Calculated change in volume per atom and distance to the site's neighbours of point defects in crystals that contain tungsten

The table lists 10 point defects in crystals that contain tungsten with their change in volume per atom and distance to the site's neighbours. All values were calculated with rev-vdW-DF2 in VASP.

```
crystal,crystal structure,defect,change in volume (%),mean distance to neighbours (Å)
NbWTe4,P-6m2,25% I,-0.44,2.8223
TiWTe4,P-6m2,"Sb-doped, cell of 24 atoms",-0.55,2.7700
WSnTe4,P-6m2,6.25% Sb,-0.97,2.7628
WMo3Te6Se2,P3m1,"Br-doped, cell of 36 atoms",-0.13,2.6983
WSeS,P-3m1,"Br-doped, cell of 24 atoms",0.22,2.6559
TiWSe4,P-6m2,"Sc-doped, cell of 24 atoms",2.27,2.6501
NbWTe2S2,P-6m2,"Fe-doped, cell of 24 atoms",-2.32,2.6245
NbW2SnS8,P-6m2,"Se-doped, cell of 36 atoms",0.65,2.6032
WMo3Te8,P-6m2,"As-doped, cell of 36 atoms",-1.37,2.5441
TaWTeS3,P3m1,16.7% Cl,-0.27,2.5377
```

No clear link between the distance to the site's neighbours and the change in volume per atom appears in these results. The mean distance to the site's neighbours is 2.6053 Å for the 4 crystals that contain sulfur, and 2.7079 Å for the others.